**Calculated density, effective hole mass and volume per atom of crystals that contain carbon**

Listed below are the density, effective hole mass and volume per atom of 6 crystals that contain carbon, as calculated with SCAN in VASP 6.6.1. It should be kept in mind that the mean atomic mass follows from the formula and is not a calculated result.

| crystal | mean atomic mass (u) | density (g/cm³) | hole mass (mₑ) | volume per atom (Å³) |
|---|---|---|---|---|
| Si5C7 (P1) | 18.71 | 3.4 | 0.361 | 9.207 |
| Si2SnC3 (I-4m2) | 35.15 | 4.8 | 0.427 | 12.047 |
| TiSiC2 (P6_3mc) | 24.99 | 3.6 | 0.694 | 11.673 |
| NaPCO (R3m) | 20.49 | 1.7 | 1.207 | 19.704 |
| SrMgC4 (Cmmm) | 26.66 | 2.6 | 1.358 | 16.916 |
| CaMgC4 (Cmmm) | 18.74 | 2.1 | 1.398 | 15.054 |

In most cases, the effective hole mass is larger where the volume per atom is larger. Counter to the trend, NaPCO shows an effective hole mass of 1.207 mₑ, which is smaller than the 1.398 mₑ found for CaMgC4, even though NaPCO has the larger volume per atom (19.704 Å³ against 15.054 Å³).